# A data brief on crystals that contain oxygen: band gaps

For 15 crystals that contain oxygen, the band gaps were calculated with PBE, using GPAW, and are listed in the table. The structures used here come from an earlier relaxation with PBEsol. Unlike the other columns, the mean atomic mass is taken from the formula, not calculated.

| crystal | structure | mean atomic mass (u) | band gap (eV) |
|---|---|---|---|
| TiSi3O8 | P3m1 | 21.68 | 4.32 |
| ZrHf3O8 | P1 | 62.89 | 4.15 |
| ScAl2InO6 | P-3m1 | 30.97 | 3.03 |
| HfTiSi2O8 | I-4m2 | 34.21 | 2.68 |
| ZrTiPb2O6 | Fm-3m | 64.95 | 2.37 |
| BaTi2PbO6 | Pmm2 | 53.63 | 2.04 |
| Mg2HfTiO6 | P4/mmm | 37.10 | 1.21 |
| ZrTiGe2O6 | P4/mmm | 38.03 | 1.11 |
| Sr3LiRuO6 | R-3c | 42.44 | 0.41 |
| Ba2NbRuO6 | P4/mmm | 56.46 | 0.00 |
| TiNbO4 | I-4m2 | 34.13 | 0.00 |
| HfTi2NbO8 | Cmm2 | 41.26 | 0.00 |
| Fe2CoO4 | spinel | 33.52 | 0.00 |
| TaO2 | rutile | 70.98 | 0.00 |
| Zn2SO | P3m1 | 44.70 | 0.00 |

The mean band gap is 0.00 eV among the 3 crystals that contain niobium and 1.78 eV among those that do not. No clear trend links the band gap to the mean atomic mass in the data shown. Measured band gaps are usually larger than those calculated with PBE. These results say nothing about whether each crystal can actually be made. Some are known only from calculations.